## Table of density of states near the Fermi level and maximum atomic spin moment: films that contain nickel

Here are the density of states near the Fermi level and maximum atomic spin moment of 19 films that contain nickel. None of these values is taken from experiment: each comes from my own LDA calculation in FLEUR. The geometries come from a prior relaxation with PBEsol.

| crystal | crystal structure | film | DOS within 0.2 eV of the Fermi level (states/eV per atom) | max. spin moment of an atom (μB) |
|---|---|---|---|---|
| Al5Fe2Ni7(110) | – | 14 Å, Fe at the surface | 0.706 | 2.9 |
| MnGaNi2(100) | I4/mmm | 7.5 Å | 0.762 | 3.6 |
| FeNi(110) | P4/mmm | 8.7 Å | 1.007 | 2.8 |
| Fe3NiPd(001) | – | 13 Å, Pd at the surface | 1.050 | 2.7 |
| Mn2Fe3Ni5(101) | – | 10 Å, Mn at the surface | 1.050 | 2.9 |
| FeNi3(111) | Cu3Au type | 6.0 Å | 1.053 | 2.8 |
| CoNiCu(100) | C2/m | 18.3 Å | 1.111 | 1.6 |
| Fe3Ni2(001) | Immm | 13.1 Å | 1.151 | 2.4 |
| FeNi4Pt(110) | – | 8 Å, Fe at the surface | 1.200 | 3.0 |
| CoNiCu2(110) | Pmmm | 8.1 Å | 1.204 | 1.6 |
| FeNiPt2(110) | Pmmm | 8.6 Å | 1.222 | 3.0 |
| Ni3Cu2(0001) | – | 10 Å, Cu at the surface | 1.331 | 0.6 |
| Ni3Au2(0001) | – | 10 Å, Au at the surface | 1.333 | 0.7 |
| Fe3Ni(111) | Cu3Au type | 4.0 Å | 1.377 | 2.6 |
| NiPt2(0001) | CdI2 type | 12.9 Å | 1.676 | 0.9 |
| NiCuRu(010) | Imm2 | 3.6 Å | 1.751 | 0.4 |
| NiPt(110) | – | 8 Å, Pt at the surface | 1.769 | 0.7 |
| Ni4PdPt(110) | – | 8 Å, Pd at the surface | 1.783 | 0.7 |
| Ni2Pt(110) | – | 8 Å, Pt at the surface | 1.786 | 0.7 |

Crystals with a higher density of states near the Fermi level mostly have a smaller maximum atomic spin moment. One counterexample is FeNiPt2(110) compared with Fe3NiPd(001). Its density of states near the Fermi level is higher (1.222 states/eV per atom versus 1.050 states/eV per atom), while its maximum atomic spin moment is larger (3.0 μB versus 2.7 μB).